### Refractive index and lattice parameter c of crystals of space group I-4 that contain oxygen

The table below gives the refractive index and lattice parameter c of 6 crystals of space group I-4 that contain oxygen, calculated with PBE in Quantum ESPRESSO 7.5.

| crystal | long-wavelength refractive index | c (Å) |
|---|---|---|
| AlAsO4 | 1.57 | 7.6349 |
| SiGeO4 | 1.58 | 7.4961 |
| AlPO4 | 1.47 | 7.4505 |
| LiGeBO4 | 1.74 | 6.9901 |
| SnCO4 | 1.87 | 6.7051 |
| AlNO4 | 1.64 | 6.5066 |

At 1.87, the refractive index of SnCO4 is the highest in the set. At the other end is AlPO4, with 1.47. On the whole, the refractive index and the lattice parameter c move in opposite directions: a higher refractive index mostly goes with a smaller lattice parameter c. One exception is AlAsO4. Its refractive index of 1.57 is higher than the 1.47 of AlPO4, but its lattice parameter c, 7.6349 Å, is larger than that of AlPO4, 7.4505 Å. Of the crystals listed, 3 contain aluminium. Their mean refractive index is 1.56, compared with 1.73 for the others. Replacing one element by the next in its group moves the refractive index up at some steps and down at others (AlNO4 1.64, AlPO4 1.47, AlAsO4 1.57).